For 12 crystals of space group P-4m2 that contain phosphorus, the table gives the band gaps as calculated in FLEUR at the WC level. The geometries used here come from earlier relaxations with PBEsol. Mean atomic masses need no calculation of the kind above. They are read off the chemical formula.

| crystal | mean atomic mass (u) | band gap (eV) |
|---|---|---|
| RbInPbP2 | 93.89 | 0.0 |
| In4As3P | 89.38 | 0.0 |
| In2PN | 68.66 | 0.0 |
| Ga4As3P | 66.83 | 0.7 |
| RbCaInP2 | 60.46 | 0.8 |
| AlInP2 | 50.94 | 1.5 |
| Al4As3P | 45.46 | 1.2 |
| GaAlP2 | 39.66 | 1.5 |
| GaBP2 | 35.62 | 0.2 |
| AlBP2 | 24.93 | 0.5 |
| Al2PN | 24.74 | 0.0 |
| B2PN | 16.65 | 0.3 |

- Down the group, the band gap falls without a break: Al4As3P 1.2 eV, Ga4As3P 0.7 eV, In4As3P 0.0 eV.
- Sorting the rows by mean atomic mass leaves the band gap without any recognisable pattern.
- Averaged over the 5 crystals that contain aluminium, the band gap is 0.9 eV. For the rest it is 0.3 eV.